Calculated elastic constant C11 and Debye temperature for crystals of three elements

Below, the elastic constant C11 and Debye temperature of 11 crystals of three elements are shown. These values were obtained from r2SCAN calculations in the unnamed code.

| crystal | structure | C11 (GPa) | elastic Debye temperature (K) |
|---|---|---|---|
| TaVC2 | P4/mmm | 620.40 | 713 |
| Zr3HfN4 | P4/mmm | 469.72 | 616 |
| YGaO3 | P6_3cm | 239.16 | 546 |
| LiZnP | half-Heusler | 138.71 | 518 |
| Co4SiGe3 | R3 | 323.65 | 487 |
| MgSnN2 | P3m1 | 230.15 | 485 |
| GaIn5P6 | P31m | 123.58 | 320 |
| Zr2RuB | P6_3/mmc | 174.66 | 319 |
| NbVMo | I4mm | 327.02 | 225 |
| Ge4TeSe3 | R3m | 88.36 | 219 |
| RbGeI3 | cubic perovskite | 46.18 | 159 |

Of all entries, the elastic constant C11 of TaVC2 is highest (620.40 GPa). That of RbGeI3 is lowest (46.18 GPa). When the crystals are compared, a higher elastic constant C11 is usually matched by a higher Debye temperature. Against this tendency, the Debye temperature of NbVMo (225 K) is lower than that of LiZnP (518 K), although NbVMo has a higher elastic constant C11 (327.02 GPa against 138.71 GPa). Compare Co4SiGe3 and NbVMo. Their elastic constant C11 is close (323.65 GPa, 327.02 GPa). Their Debye temperature clearly differs (487 K, 225 K).